## Band gap, surface energy, ionisation energy and electron affinity across a set of films with (001) faces that contain selenium

The table below gives the band gap, surface energy, ionisation energy and electron affinity of 14 films with (001) faces that contain selenium, calculated with r2SCAN in GPAW.

| crystal | crystal structure | film | band gap (eV) | surface energy (J/m²) | ionisation energy (eV) | electron affinity (eV) |
|---|---|---|---|---|---|---|
| RhPSe(001) | P2_13 | 11.6 Å | 0.28 | 1.146 | 5.170 | 4.893 |
| Pb3Se2S(001) | Immm | 19.2 Å | 0.48 | 0.400 | 4.596 | 4.118 |
| PtSnSe(001) | P2_13 | 12.7 Å | 0.57 | 0.891 | 5.197 | 4.625 |
| RuSe2(001) | Pa-3 | 6.0 Å | 0.79 | 1.011 | 5.040 | 4.254 |
| Pb4TeSe2S(001) | C2/m | 21.3 Å | 0.89 | 0.403 | 5.223 | 4.333 |
| SnSe(001) | rock salt | 12.0 Å | 0.90 | 0.098 | 4.325 | 3.421 |
| KHgSe(001) | C2/m | 14.5 Å | 1.12 | 0.170 | 3.422 | 2.300 |
| Pb3TeSe2(001) | Immm | 13.2 Å | 1.18 | 0.330 | 4.787 | 3.608 |
| PbSe(001) | rock salt | 6.2 Å | 1.65 | 0.162 | 4.591 | 2.944 |
| RbBSe3(001) | P2_1/c | 8.9 Å | 1.95 | 0.252 | 4.800 | 2.846 |
| Cs2Se(001) | Pnma | 21.4 Å | 2.11 | 0.191 | 2.888 | 0.781 |
| BaSe(001) | rock salt | 6.7 Å | 2.53 | 0.328 | 4.374 | 1.843 |
| MgSe(001) | rock salt | 10.9 Å | 2.72 | 0.388 | 5.632 | 2.913 |
| CaSe(001) | rock salt | 5.9 Å | 2.95 | 0.431 | 5.130 | 2.181 |

Of all the crystals listed, CaSe(001) has the largest band gap (2.95 eV) and RhPSe(001) the smallest (0.28 eV). Compare electron affinity and band gap and you find that the larger the electron affinity, the smaller the band gap, in most but not all cases.

Pb4TeSe2S(001) and Pb3Se2S(001) run against this: Pb4TeSe2S(001) has the larger electron affinity (4.333 eV against 4.118 eV), yet its band gap is larger (0.89 eV against 0.48 eV). PbSe(001) and KHgSe(001) likewise do not follow the tendency. With 2.944 eV, PbSe(001) has the larger electron affinity (compared with 2.300 eV for KHgSe(001)), but the band gap of PbSe(001) is larger, 1.65 eV as opposed to 1.12 eV. The electron affinity hardly differs between PbSe(001) (2.944 eV) and MgSe(001) (2.913 eV). The band gap, on the other hand, does: 1.65 eV against 2.72 eV.